VASP 6.6.1 calculations with rVV10 give the ionisation energy and band gap listed here for 6 films with (100) faces. Atomic positions and cells were first relaxed with PBE.

```
crystal	crystal structure	film	ionisation energy (eV)	band gap (eV)
TiO2(100)	–	14 Å, O at the surface	7.7	2.2
In2SeS2(100)	C2	4.9 Å	6.1	0.6
Al2GaInN4(100)	I-4	11.5 Å	5.0	0.3
HfO2(100)	P4_2/nmc	5.4 Å	4.9	2.4
Sc2GeTe2Se2(100)	Imm2	8.6 Å	4.7	0.5
LaCuSeO(100)	P4/nmm	4.1 Å	4.1	0.9
```

No clear trend links the band gap to the ionisation energy in these crystals. The band gap is largest for HfO2(100), at 2.4 eV, and smallest for Al2GaInN4(100), at 0.3 eV. The 3 crystals that contain oxygen have a mean band gap of 1.8 eV, the others one of 0.5 eV.